For 8 crystals that contain vanadium, the table gives the shear modulus, bulk modulus and minimum optical phonon frequency as calculated with PBE+D3(BJ) in the unnamed plane-wave code. Only the mean atomic mass is taken directly from the formula.

```
crystal   structure  shear modulus (GPa)  mean atomic mass (u)  bulk modulus (GPa)  min. optical phonon at Γ (cm⁻¹)
V2Mo2O11       R-3m                   32                  31.3               57.17                             -461
VPtS4          P2/m                   32                  62.4               53.84                             -124
VSnS4         P-3m1                   25                  49.6               41.11                             -134
V2Se3S        P-3m1                   28                  61.8               48.74                               17
VS2       CdI2 type                   45                  38.4               55.05                              257
ScVCl8           P2                    5                  37.9               13.59                               39
VSnSe4        P-3m1                   19                  80.9               41.76                               30
V2O5           Pmmn                   32                  26.0               62.77                               62
```

Crystals with a higher bulk modulus tend to have a higher shear modulus as well. An exception is V2O5: its bulk modulus is higher than that of VS2 (62.77 GPa against 55.05 GPa), yet its shear modulus is lower (32 GPa against 45 GPa). At the extremes of bulk modulus stand V2O5 with 62.77 GPa and ScVCl8 with 13.59 GPa. A negative entry in the table of phonon frequencies stands for an imaginary frequency and indicates that the structure is unstable in this form.